Calculated volume per atom and density of states near the Fermi level of crystals of space group P4/mmm

Calculated values of volume per atom and density of states near the Fermi level are tabulated for 15 crystals of space group P4/mmm. The method is r2SCAN and the unnamed program. The mean atomic mass is not a calculated result. It follows from the formula.

```
crystal    volume per atom (Å³)  DOS within 0.2 eV of the Fermi level (states/eV per atom)  mean atomic mass (u)
TiAl2Ni                   13.83                                                       0.46                  40.1
BaCaNb2O6                 13.27                                                       0.24                  45.9
TiTaVAl5                  15.48                                                       0.38                  51.8
Al3Cu2Ag                  14.21                                                       0.31                  52.7
ZnCdSn2O4                 13.99                                                       0.17                  59.9
HfTiPC                    14.31                                                       0.36                  67.3
GaAlSb2                   23.56                                                       0.52                  85.1
LaPd2As2                  19.91                                                       0.34                 100.3
NbCu2Ir                   13.96                                                       0.90                 103.1
TaAl2W                    15.88                                                       0.54                 104.7
Hf2AlCu                   17.48                                                       0.60                 111.9
NbWMo2                    16.19                                                       0.45                 117.2
Rh2WMo                    14.56                                                       0.46                 121.4
AuPd2Sn                   16.91                                                       0.62                 132.1
PtIr                      14.73                                                       1.31                 193.7
```

Crystals with a higher mean atomic mass mostly have a higher density of states near the Fermi level as well. Compare LaPd2As2 with TiAl2Ni: the mean atomic mass is 100.3 u and 40.1 u respectively, so LaPd2As2 has the higher mean atomic mass, yet its density of states near the Fermi level is lower (0.34 states/eV per atom against 0.46 states/eV per atom). The density of states near the Fermi level ranges from 0.17 states/eV per atom for ZnCdSn2O4 to 1.31 states/eV per atom for PtIr.